Crystals that contain palladium, calculated maximum zone-centre phonon frequency without LO shift and elastic constant C33

The maximum zone-centre phonon frequency without LO shift and elastic constant C33 below were calculated for 8 crystals that contain palladium with PBEsol, using GPAW.

| crystal | structure | max. phonon at Γ, no LO shift (cm⁻¹) | C33 (GPa) |
|---|---|---|---|
| TaPd | P4/mmm | 183.50 | 371 |
| Cd3Pd2 | P-3m1 | 186.40 | 194 |
| ZnPd | P4/mmm | 215.33 | 190 |
| InAuPd2 | P-3m1 | 221.24 | 278 |
| CuPdSb2 | P-3m1 | 223.58 | 177 |
| MgPd | P4/mmm | 258.41 | 118 |
| Mg2ZnPd | P4/mmm | 297.01 | 91 |
| Li2PdH4 | I4/mmm | 1879.12 | 71 |

As elastic constant C33 rises, maximum zone-centre phonon frequency without LO shift mostly falls. Compare InAuPd2 with Cd3Pd2. With 278 GPa, InAuPd2 has the higher elastic constant C33 (against 194 GPa), yet its maximum zone-centre phonon frequency without LO shift of 221.24 cm⁻¹ is higher than the 186.40 cm⁻¹ of Cd3Pd2. Maximum zone-centre phonon frequency without LO shift ranges from 183.50 cm⁻¹ for TaPd to 1879.12 cm⁻¹ for Li2PdH4.